**Calculated band gap and mean nearest-neighbour distance for crystals that contain strontium**

The table below holds band gap and mean nearest-neighbour distance for 13 crystals that contain strontium. All values were calculated with MS2 using VASP.

```
crystal,structure,band gap (eV),mean nearest-neighbour distance (Å)
SrGa2Pd2,I4/mmm,0.00,2.67
SrPd2Sb2,I4/mmm,0.00,2.83
BaSrHf2O6,P4/mmm,3.90,2.23
SrHf2SnO6,P4/mmm,3.14,2.22
SrCaZr2O6,I-42m,4.11,2.18
SrAs2O6,P-31m,3.94,1.92
Sr2HfRuO6,P4/mmm,0.00,2.16
SrRh2P2,I4/mmm,0.00,2.53
Sr2TiPbO6,Amm2,1.06,2.09
SrMg2N2,P-3m1,2.11,2.27
SrAg5,P6/mmm,0.00,2.89
SrSb2O6,P-31m,3.41,2.06
SrPd2Ge2,I4/mmm,0.00,2.68
```

The largest mean nearest-neighbour distance belongs to SrAg5 (2.89 Å) and the smallest to SrAs2O6 (1.92 Å). Where the mean nearest-neighbour distance is larger, the band gap is mostly smaller.

BaSrHf2O6 and Sr2TiPbO6 go against the trend. Mean nearest-neighbour distance: 2.23 Å and 2.09 Å. Band gap: 3.90 eV and 1.06 eV, so the band gap of BaSrHf2O6 is larger. Mean nearest-neighbour distance is almost the same for SrCaZr2O6 and Sr2HfRuO6, 2.18 Å and 2.16 Å. Band gap differs clearly: 4.11 eV and 0.00 eV.